### Net spin moments per atom for a set of crystals with the spinel structure

We calculated the net spin moments per atom of 13 crystals with the spinel structure. The method was PBE, and the program was SIESTA. The structures used here come from an earlier relaxation with PBEsol. The mean atomic mass is not a calculated result. It follows from the formula.

\begin{tabular}{lrr}
\hline
crystal & net moment per atom (μB) & mean atomic mass (u) \\
\hline
Cu2SnO4 & 0.0 & 44.26 \\
Cr2FeO4 & 0.3 & 31.98 \\
In2NiO4 & 0.3 & 50.33 \\
CoRh2O4 & 0.4 & 46.96 \\
Ti2MnO4 & 0.5 & 30.67 \\
In2FeO4 & 0.6 & 49.93 \\
KMo2O4 & 0.7 & 42.14 \\
AgMo2Te4 & 0.7 & 115.74 \\
Fe2CoO4 & 0.7 & 33.52 \\
MgCr2Se4 & 0.9 & 63.45 \\
Mn2AgTe4 & 1.0 & 104.02 \\
MnFe2O4 & 1.0 & 32.95 \\
MgFe2O4 & 1.3 & 28.57 \\
\hline
\end{tabular}

In this table, the net spin moment per atom and the mean atomic mass show no clear relation. The net spin moment per atom is largest for MgFe2O4 (1.3 μB) and smallest for Cu2SnO4 (0.0 μB).